## The substitution energy, change in volume per atom and gap between filled and empty levels of calcium-doped crystals

Here I collect 9 calcium-doped crystals together with their substitution energy, change in volume per atom and gap between filled and empty levels. All values come from my own r2SCAN+rVV10 calculations in the unnamed plane-wave code.

```
crystal    crystal structure                      defect  substitution energy (eV)  change in volume (%)  gap between filled and empty levels (eV)
LiLa2FeO6                R-3  Ca-doped, cell of 40 atoms                     4.093                −0.656                                       0.0
YScGaN3                 P3m1  Ca-doped, cell of 24 atoms                     3.499                 2.257                                       0.0
La2MgMnO6                R-3  Ca-doped, cell of 40 atoms                     0.635                 2.916                                       2.7
LiO                 P6_3/mmc  Ca-doped, cell of 72 atoms                     0.465                 3.428                                       0.0
SrLu2O4                 Cmcm  Ca-doped, cell of 28 atoms                    −0.123                −1.293                                       3.4
ZnS                   P6_3mc  Ca-doped, cell of 32 atoms                    −1.513                 3.038                                       2.6
Cu2ZnSnS4                I-4  Ca-doped, cell of 32 atoms                    −1.899                 4.497                                       0.0
CdS              zinc blende  Ca-doped, cell of 32 atoms                    −2.561                 1.286                                       1.7
SnS                     Pnma  Ca-doped, cell of 32 atoms                    −3.277                −0.816                                       1.1
```

I can make out no clear relation between substitution energy and gap between filled and empty levels in this table. All defects here carry no charge. Their energies assume that atoms are exchanged with the pure elements.